For 14 crystals that contain sulfur, the table gives the band gap and effective electron mass obtained from optB88-vdW calculations in CP2K.

<table>
<tr><th>crystal</th><th>band gap (eV)</th><th>electron mass (mₑ)</th></tr>
<tr><td>Zn3Cd3Se5S (P3m1)</td><td>0.58</td><td>0.1</td></tr>
<tr><td>Y2CdS4 (spinel)</td><td>1.11</td><td>0.2</td></tr>
<tr><td>Ba3PbS4 (Pm-3m)</td><td>1.82</td><td>0.2</td></tr>
<tr><td>Ba3GeS4 (Pm-3m)</td><td>1.16</td><td>0.2</td></tr>
<tr><td>Pb4TeSe2S (Pm)</td><td>0.57</td><td>0.3</td></tr>
<tr><td>Rb4SeS (P4/mmm)</td><td>1.72</td><td>0.3</td></tr>
<tr><td>SiSeS (P3m1)</td><td>0.71</td><td>0.3</td></tr>
<tr><td>PtSnS4 (P-3m1)</td><td>0.52</td><td>0.4</td></tr>
<tr><td>HfPtS4 (P2/m)</td><td>0.75</td><td>0.4</td></tr>
<tr><td>Pt3SnS8 (C2/m)</td><td>0.70</td><td>0.5</td></tr>
<tr><td>WMoS4 (Pmma)</td><td>0.90</td><td>0.7</td></tr>
<tr><td>SrLi2SnS4 (I-42m)</td><td>2.36</td><td>0.7</td></tr>
<tr><td>W2Mo2Te5S3 (Pm)</td><td>0.53</td><td>0.7</td></tr>
<tr><td>BaZrS3 (P3m1)</td><td>1.21</td><td>0.9</td></tr>
</table>

The band gap ranges from 0.52 eV for PtSnS4 to 2.36 eV for SrLi2SnS4. Across this set, the band gap does not follow the effective electron mass in any clear way. On average, the band gap is 0.66 eV for the 3 crystals that contain platinum and 1.15 eV for the rest.